### Calculated maximum atomic spin moments for crystals that contain vanadium

Calculated maximum atomic spin moments of 12 crystals that contain vanadium (PW91, GPAW 26.7.0). All calculations used structures relaxed earlier with PBE. The mean atomic mass column comes from the formula alone.

| crystal | mean atomic mass (u) | max. spin moment of an atom (μB) |
|---|---|---|
| VO2 (rutile) | 28 | 1.025 |
| TiVO4 (I-4m2) | 27 | 0.943 |
| V3GaO6 (R3) | 32 | 1.044 |
| VSnO4 (I4_1md) | 39 | 0.997 |
| VFeNiSi (I-4m2) | 48 | 1.159 |
| VPtSi (P-62m) | 91 | 0.999 |
| VWO4 (I-4m2) | 50 | 1.942 |
| V3InO6 (R3) | 36 | 1.210 |
| VRuSi (P-62m) | 60 | 0.454 |
| CaV4Mn3O12 (Im-3) | 30 | 3.866 |
| V4Mn3PbO12 (Im-3) | 38 | 3.838 |
| BaV2PbSe6 (P-6m2) | 92 | 1.067 |

The maximum atomic spin moment ranges from 0.454 μB for VRuSi to 3.866 μB for CaV4Mn3O12. Here the mean atomic mass says little about the maximum atomic spin moment.